## Calculated Poisson's ratio and transverse speed of sound of crystals that contain nitrogen

This table holds calculated Poisson's ratio and transverse speed of sound for 9 crystals that contain nitrogen. I ran the calculations in UPET 0.3.1 at the PET-MAD-S 1.6 level.

| crystal | structure | Poisson's ratio | transverse speed of sound (km/s) |
|---|---|---|---|
| HfTi2N3 | P-3m1 | 0.2393 | 4.182 |
| YSc4N5 | Immm | 0.1718 | 5.692 |
| TaN | rock salt | 0.4050 | 1.967 |
| TiMoCN | R3m | 0.2984 | 4.280 |
| NbN | rock salt | 0.3651 | 3.008 |
| HfTi4CN4 | Imm2 | 0.2377 | 4.680 |
| Zr5C2N3 | C2/m | 0.2057 | 4.762 |
| TiMoN2 | Pnnm | 0.2463 | 4.653 |
| ZrHf2NbN4 | P-6m2 | 0.1933 | 4.048 |

As a rule, the Poisson's ratio falls as the transverse speed of sound rises in this table, though not in every case. One deviation concerns TiMoN2 and ZrHf2NbN4: with 4.653 km/s against 4.048 km/s, TiMoN2 has the higher transverse speed of sound, yet its Poisson's ratio, 0.2463, is higher than the 0.1933 of ZrHf2NbN4. In this table the highest transverse speed of sound belongs to YSc4N5, with 5.692 km/s, and the lowest transverse speed of sound to TaN, with 1.967 km/s.